Below you find the density and shear modulus of 12 crystals that contain sodium. None of these values were measured. They were calculated with PBEsol in Quantum ESPRESSO. Note the mean atomic mass in the table. It depends only on the formula and is not a calculation result.

| crystal | density (g/cm³) | shear modulus (GPa) | mean atomic mass (u) |
|---|---|---|---|
| NaLi3 (Fm-3m) | 0.747 | 3.8 | 10.95 |
| KNa (CsCl type) | 1.005 | 2.2 | 31.04 |
| NaP3 (R-3m) | 1.582 | 1.6 | 28.98 |
| NaLi3S2 (Pn-3m) | 1.708 | 20.3 | 17.99 |
| NaLi3Cl4 (Pm-3m) | 2.145 | 20.5 | 23.20 |
| NaLiN2O6 (R-3) | 2.353 | 19.4 | 15.39 |
| NaLi2F3 (Immm) | 2.686 | 35.2 | 15.64 |
| NaSrP (half-Heusler) | 2.770 | 19.4 | 47.19 |
| KNaI2 (P4/mmm) | 3.434 | 7.2 | 78.97 |
| Na6AgAuO2 (Fm-3m) | 4.114 | 20.6 | 47.48 |
| BaNaSrClO6 (F-43m) | 5.133 | 54.2 | 37.94 |
| Na2TaNbO6 (P4/mmm) | 5.653 | 112.6 | 41.58 |

Which crystal has the highest shear modulus? The answer is Na2TaNbO6, with 112.6 GPa. The lowest shear modulus is found for NaP3, with 1.6 GPa. The shear modulus and the density tend to move together. Where the shear modulus is higher, the density is usually higher too. A few crystals may not follow this. Take NaLi3Cl4 and KNaI2 as a counterexample. Their shear modulus values are 20.5 GPa and 7.2 GPa. Their density values are 2.145 g/cm³ and 3.434 g/cm³. So NaLi3Cl4 has the higher shear modulus, but its density is lower. NaLi3S2 and Na6AgAuO2 make an instructive pair. The shear modulus is 20.3 GPa for NaLi3S2 and 20.6 GPa for Na6AgAuO2. The density, however, is 1.708 g/cm³ for NaLi3S2 and 4.114 g/cm³ for Na6AgAuO2. The table contains 4 crystals that contain oxygen. For these, the mean shear modulus comes to 51.7 GPa. For all others it comes to 13.8 GPa.